Crystals that contain sodium compared by formation energy, density, Debye temperature and elastic constant C11

We report formation energy, density, Debye temperature and elastic constant C11 of 16 crystals that contain sodium, all computed with PBEsol using VASP 6.6.1.

```
crystal      structure  formation energy (eV/atom)  density (g/cm³)  elastic Debye temperature (K)  C11 (GPa)
Na3CaYTe4        P-43m                       -0.95             3.49                            132       36.5
NaGe3       Cu3Au type                        0.10             5.29                            236       77.5
BaNaVF6           P312                       -3.20             3.71                            298       74.2
NaGaS2           I-42d                       -0.96             2.90                            233       79.3
Na2AgSn          F-43m                       -0.14             5.21                            210       48.7
NaLaS2            R-3m                       -1.86             3.79                            290       94.8
NaCrS2           P-3m1                       -0.94             3.30                            435      133.0
Na2NbVO6         Fm-3m                       -2.41             4.23                            710      356.8
Na3SbTe4         I-43m                       -0.48             4.73                            117       24.9
Na2Zn           I4/mcm                        0.06             2.39                            229       23.3
NaMgBi          P4/nmm                       -0.41             4.98                            182       59.9
NaBi            P4/mmm                       -0.31             6.93                            172       82.0
NaLiTa2O6          R32                       -2.73             7.17                            506      275.1
NaInCd2Se4       I-42m                       -0.65             4.82                            163       52.0
NaCdP           P6_3mc                       -0.24             3.68                            238       98.6
NaInSe2           R-3m                       -0.80             5.16                            254       88.2
```

Na2NbVO6 has the highest elastic constant C11 (356.8 GPa), Na2Zn the lowest (23.3 GPa). Crystals with a higher elastic constant C11 mostly have a higher Debye temperature as well.

Compared with Na2Zn, NaInCd2Se4 has a higher elastic constant C11, 52.0 GPa against 23.3 GPa, but a lower Debye temperature, 163 K against 229 K. A further exception is NaBi: its elastic constant C11 is higher than that of BaNaVF6 (82.0 GPa vs. 74.2 GPa), yet its Debye temperature is lower (172 K vs. 298 K).